Mean nearest-neighbour distance, surface energy and ionisation energy of films that contain gallium

The table below holds the mean nearest-neighbour distance, surface energy and ionisation energy for 13 films that contain gallium. All values are computed with r2SCAN in GPAW 26.7.0.

| crystal | crystal structure | film | mean nearest-neighbour distance (Å) | surface energy (J/m²) | ionisation energy (eV) |
|---|---|---|---|---|---|
| GaIn2Sb2As(11-20) | P3m1 | 4.4 Å | 2.607 | 0.40 | 5.136 |
| GaAs(110) | zinc blende | 10.2 Å | 2.443 | 0.73 | 5.204 |
| GaInAs2(11-20) | R3m | 6.2 Å | 2.493 | 0.64 | 5.223 |
| Ga2InSbAs2(100) | Imm2 | 4.2 Å | 2.480 | 0.45 | 5.269 |
| AlGa4As5(010) | Cm | 8.1 Å | 2.438 | 0.74 | 5.340 |
| Al2GaAs3(010) | Imm2 | 12.1 Å | 2.442 | 0.88 | 5.440 |
| Ga2AsP(11-20) | R3m | 8.0 Å | 2.371 | 0.78 | 5.443 |
| Ga3AlAs4(11-20) | P3m1 | 10.0 Å | 2.435 | 0.67 | 5.470 |
| GaAlAs2(11-20) | R3m | 6.0 Å | 2.442 | 0.84 | 5.482 |
| Ga2SeS(100) | Pmn2_1 | 9.3 Å | 2.322 | 0.60 | 5.487 |
| AlGa2As3(11-20) | P3m1 | 4.0 Å | 2.392 | 0.61 | 5.655 |
| GaCuS2(110) | I-42d | 5.6 Å | 2.240 | 0.55 | 5.681 |
| ZnGa2S4(101) | I-42m | 9.3 Å | 2.232 | 0.65 | 6.596 |

Crystals with a higher ionisation energy mostly have a smaller mean nearest-neighbour distance. Against this tendency, the mean nearest-neighbour distance of GaAlAs2(11-20) (2.442 Å) is larger than that of Ga2AsP(11-20) (2.371 Å), although GaAlAs2(11-20) has a higher ionisation energy (5.482 eV against 5.443 eV).